We calculated the distance to the site's neighbours and maximum gap near the Fermi level of 9 point defects in crystals that contain sulfur with PBEsol, using VASP 6.6.1. The results are given in the table.

| crystal | crystal structure | defect | mean distance to neighbours (Å) | max. gap near the Fermi level (eV) |
|---|---|---|---|---|
| Zn5TeSe2S2 | I-4m2 | 20% Al | 2.35 | 0.9 |
| Zn2HgS3 | P3m1 | Se-doped, cell of 36 atoms | 2.55 | 0.2 |
| TiSn3SeS7 | Cm | In-doped, cell of 24 atoms | 2.62 | 0.3 |
| ZnGaPS | R3m | N-doped, cell of 28 atoms | 1.96 | 1.5 |
| Sn2SeS3 | Imm2 | Cl-doped, cell of 24 atoms | 2.77 | 0.4 |
| HfSn2SeS5 | – | 10% P, sheet | 2.58 | 0.5 |
| Mg2Zn3HgS6 | P3m1 | Li-doped, cell of 36 atoms | 2.41 | 1.3 |
| As4Te3S3 | – | P-doped, sheet, cell of 20 atoms | 2.69 | 0.7 |
| K3Na3B2S6 | P-1 | Se-doped, cell of 28 atoms | 2.00 | 2.5 |

The distance to the site's neighbours is largest for Cl-doped Sn2SeS3 and smallest for N-doped ZnGaPS. In general, a larger maximum gap near the Fermi level goes with a smaller distance to the site's neighbours, with some exceptions. The tendency does not hold for P-doped As4Te3S3 and Se-doped Zn2HgS3. Although the maximum gap near the Fermi level of P-doped As4Te3S3 is larger (0.7 eV against 0.2 eV), its distance to the site's neighbours is larger (2.69 Å against 2.55 Å). The 3 crystals that contain tin have a mean distance to the site's neighbours of 2.66 Å. The others have a mean of 2.33 Å.